### Table of maximum zone-centre phonon frequency without LO shift and formation energy for crystals that contain aluminium

Using SIESTA 5.4.2, I obtained the maximum zone-centre phonon frequency without LO shift and formation energy of 12 crystals that contain aluminium at the PBE+D3(BJ) level. These calculated values are listed in the table.

| crystal | max. phonon at Γ, no LO shift (cm⁻¹) | formation energy (eV/atom) |
|---|---|---|
| AlGaO3 (R-3c) | 712 | -2.42 |
| AlP (zinc blende) | 450 | -0.58 |
| AlInSbAs (R3m) | 353 | -0.18 |
| AlGa3In2Sb6 (P3m1) | 322 | -0.07 |
| AlGa2P2N (Imm2) | 532 | -0.49 |
| AlIn2Sb3 (I-4m2) | 312 | -0.05 |
| AlIn2P3 (I-4m2) | 418 | -0.30 |
| LaAlO3 (R-3c) | 763 | -3.48 |
| AlGa2In2Sb5 (Imm2) | 311 | -0.08 |
| AlInBiAs (R3m) | 347 | -0.06 |
| Al2SbP (P-4m2) | 398 | -0.28 |
| AlInO3 (R-3c) | 705 | -2.31 |

As a rule, though not without exception, a crystal with a higher formation energy has a lower maximum zone-centre phonon frequency without LO shift here. The trend breaks down for AlInBiAs relative to AlGa2In2Sb5. Its formation energy is higher, at -0.06 eV/atom against -0.08 eV/atom, but its maximum zone-centre phonon frequency without LO shift is higher, at 347 cm⁻¹ against 311 cm⁻¹.